## Computed maximum shift of a host atom and defect formation energy, selenium vacancies

The following table holds calculated maximum shift of a host atom and defect formation energy for 8 selenium vacancies. We run all calculations with r2SCAN+D3(BJ) in the unnamed code.

```
crystal    crystal structure                                       defect  max. shift of a host atom (Å)  defect formation energy (eV)
W2Te3Se                   Pm   Se vacancy (site 1 of 2), cell of 23 atoms                           0.14                           3.7
Nb2SeS3                 P3m1   Se vacancy (site 2 of 2), cell of 35 atoms                           0.60                           2.1
WMo3Se8                P-6m2   Se vacancy (site 1 of 4), cell of 35 atoms                           0.09                           3.3
Hf3SnSe8               P-3m1  Se vacancy (next to 3 Hf), cell of 35 atoms                           0.40                           2.2
AuSe                    C2/m   Se vacancy (site 1 of 2), cell of 23 atoms                           0.88                           1.6
Bi3Se4                  R-3m   Se vacancy (6-fold site), cell of 27 atoms                           2.46                          -0.5
HfTaTeSe3                 Pm   Se vacancy (site 4 of 6), cell of 23 atoms                           0.09                           3.9
Pt5Te2Se8              P-3m1   Se vacancy (site 4 of 4), cell of 44 atoms                           0.15                           2.1
```

- The defect formation energy ranges from -0.5 eV for the Se vacancy in Bi3Se4 to 3.9 eV for the Se vacancy in HfTaTeSe3.
- As a rule, where the defect formation energy is higher, the maximum shift of a host atom is smaller.
- The tendency does not hold for the Se vacancy in W2Te3Se and the Se vacancy in WMo3Se8. With 3.7 eV against 3.3 eV, the Se vacancy in W2Te3Se has the higher defect formation energy, yet its maximum shift of a host atom (0.14 Å) is larger than that of the Se vacancy in WMo3Se8 (0.09 Å).

The defect energies assume neutral defects and atoms exchanged with the pure elements.